# Fermi velocity, volume per atom and density of states near the Fermi level of crystals that contain scandium

The Fermi velocity, volume per atom and density of states near the Fermi level of 6 crystals that contain scandium are tabulated below. I obtained them from calculations with PBE, carried out in GPAW.

| crystal | mean Fermi velocity (×10⁵ m/s) | volume per atom (Å³) | DOS within 0.2 eV of the Fermi level (states/eV per atom) |
|---|---|---|---|
| ScTaS2 (P-3m1) | 3.17 | 16.296 | 0.31 |
| ScZn2Au (Heusler) | 6.42 | 16.577 | 0.33 |
| Sc2ZnSi (P4/mmm) | 2.86 | 18.234 | 0.74 |
| ScPd3 (Cu3Au type) | 3.73 | 16.062 | 0.64 |
| ScC (rock salt) | 5.64 | 12.799 | 0.71 |
| ScHf (Cmmm) | 2.43 | 23.215 | 2.02 |

The data show an inverse link between Fermi velocity and volume per atom, although some crystals may not follow it. One exception is ScZn2Au: its Fermi velocity is higher than that of ScPd3 (6.42 ×10⁵ m/s against 3.73 ×10⁵ m/s), yet its volume per atom is larger (16.577 Å³ against 16.062 Å³). The volume per atom ranges from 12.799 Å³ for ScC to 23.215 Å³ for ScHf. I expect the PBE volumes to be slightly larger than measured ones, which makes the densities slightly too low.